## Table of elastic constant C44, elastic constant C13, maximum zone-centre phonon frequency without LO shift and elastic constant C12 for crystals that contain gallium

We calculate the elastic constant C44, elastic constant C13, maximum zone-centre phonon frequency without LO shift and elastic constant C12 of 8 crystals that contain gallium with PET-OMAD-S, using UPET, and collect the results in the table below.

| crystal | structure | C44 (GPa) | C13 (GPa) | max. phonon at Γ, no LO shift (cm⁻¹) | C12 (GPa) |
|---|---|---|---|---|---|
| AlGa4N5 | R3m | 88.18 | 86.78 | 759.3 | 115.33 |
| GaIr2Bi | P-6m2 | 81.61 | 117.18 | 174.9 | 132.34 |
| Sc2AlGa2N5 | I-4m2 | 73.28 | 132.07 | 722.2 | 69.05 |
| Al6GaBP8 | P-42m | 60.32 | 64.52 | 595.1 | 67.19 |
| GaCuAg | I4mm | 47.56 | 98.04 | 171.7 | 112.08 |
| AlGa7As6N2 | R3 | 46.71 | 39.74 | 576.8 | 55.82 |
| GaIn2Te3 | P-3m1 | 20.88 | 36.61 | 123.0 | 32.58 |
| GaAgTeSe | P3m1 | 12.20 | 55.34 | 170.8 | 56.59 |

AlGa4N5 shows the highest maximum zone-centre phonon frequency without LO shift in the table, at 759.3 cm⁻¹, while GaIn2Te3 has the lowest, at 123.0 cm⁻¹. The table shows a tendency for maximum zone-centre phonon frequency without LO shift and elastic constant C44 to rise together. The tendency does not hold for Al6GaBP8 and GaIr2Bi. With 595.1 cm⁻¹ against 174.9 cm⁻¹, Al6GaBP8 has the higher maximum zone-centre phonon frequency without LO shift, yet its elastic constant C44 (60.32 GPa) is lower than that of GaIr2Bi (81.61 GPa). The 4 crystals that contain aluminium have a mean maximum zone-centre phonon frequency without LO shift of 663.4 cm⁻¹, the others one of 160.1 cm⁻¹. With 174.9 cm⁻¹ and 171.7 cm⁻¹, GaIr2Bi and GaCuAg hardly differ in maximum zone-centre phonon frequency without LO shift. Their elastic constants C44, 81.61 GPa and 47.56 GPa, differ clearly.